Below are PBEsol values of mean nearest-neighbour distance, density, effective hole mass and formation energy for 7 crystals that contain phosphorus, obtained with GPAW 26.7.0.

| crystal | structure | mean nearest-neighbour distance (Å) | density (g/cm³) | hole mass (mₑ) | formation energy (eV/atom) |
|---|---|---|---|---|---|
| B6PN5 | P31m | 1.6112 | 3.39 | 0.7 | -0.87 |
| Be2SiGeAs2P2 | P1 | 2.2160 | 3.79 | 0.3 | -0.26 |
| Al2In2AsP3 | Fmm2 | 2.4312 | 4.01 | 0.2 | -0.37 |
| Ga3As2P | I-4m2 | 2.4250 | 4.86 | 0.1 | -0.33 |
| Rb2Ti2Au2PN3 | Fmm2 | 2.1512 | 5.14 | 0.5 | -0.42 |
| LuScP2O8 | I-4m2 | 1.6632 | 5.15 | 2.7 | -2.99 |
| Au3PS3 | R3c | 2.2468 | 8.32 | 1.0 | -0.04 |

- Among these crystals, LuScP2O8 shows the largest effective hole mass and Ga3As2P the smallest, with 2.7 mₑ and 0.1 mₑ.
- A larger mean nearest-neighbour distance tends to go with a smaller effective hole mass.
- Counter to this, the effective hole mass of Au3PS3 (1.0 mₑ) is larger than that of Rb2Ti2Au2PN3 (0.5 mₑ), although Au3PS3 has the larger mean nearest-neighbour distance (2.2468 Å against 2.1512 Å).
- A mean effective hole mass of 0.2 mₑ holds for the 3 crystals that contain arsenic, compared with 1.2 mₑ for the others.